**Table of surface energy, mean nearest-neighbour distance and work function for films with (100) faces that contain oxygen**

This table gives surface energy, mean nearest-neighbour distance and work function for 11 films with (100) faces that contain oxygen, all values calculated with r2SCAN in VASP.

```
crystal        crystal structure    film  surface energy (J/m²)  mean nearest-neighbour distance (Å)  work function (eV)
CrO2(100)               P4_2/mnm   6.6 Å                   1.36                               1.8380               6.635
TiRuO4(100)              P-42_1m   4.6 Å                   1.46                               1.8344               6.297
RuWO4(100)                  Cmmm  13.5 Å                   1.55                               1.9190               5.852
RuO2(100)                 rutile   8.9 Å                   1.74                               1.9148               5.785
VO2(100)                P4_2/mnm   4.5 Å                   0.92                               1.7967               5.751
MgZnCdO3(100)             P2_1/m  11.0 Å                   2.02                               2.0867               4.959
Ag2PdO2(100)                Immm  10.7 Å                   1.41                               2.1307               4.861
Ca4Bi2O(100)              I4/mmm   7.1 Å                   0.99                               2.7077               3.498
LaInO(100)                P4/nmm   8.1 Å                   0.70                               2.5356               2.817
KLaNb2O6(100)              I-42m   8.5 Å                   1.32                               2.0790               2.789
NbO2(100)                   C2/m  18.4 Å                   1.51                               1.9203               2.742
```

- The largest work function, 6.635 eV, belongs to CrO2(100), the smallest, 2.742 eV, to NbO2(100).
- A larger mean nearest-neighbour distance tends to go with a smaller work function.
- Ag2PdO2(100) departs from this: its mean nearest-neighbour distance is larger than that of NbO2(100) (2.1307 Å against 1.9203 Å), yet its work function is larger (4.861 eV against 2.742 eV).
- The mean nearest-neighbour distance of RuWO4(100) (1.9190 Å) is close to that of NbO2(100) (1.9203 Å), while the work function is 5.852 eV and 2.742 eV respectively.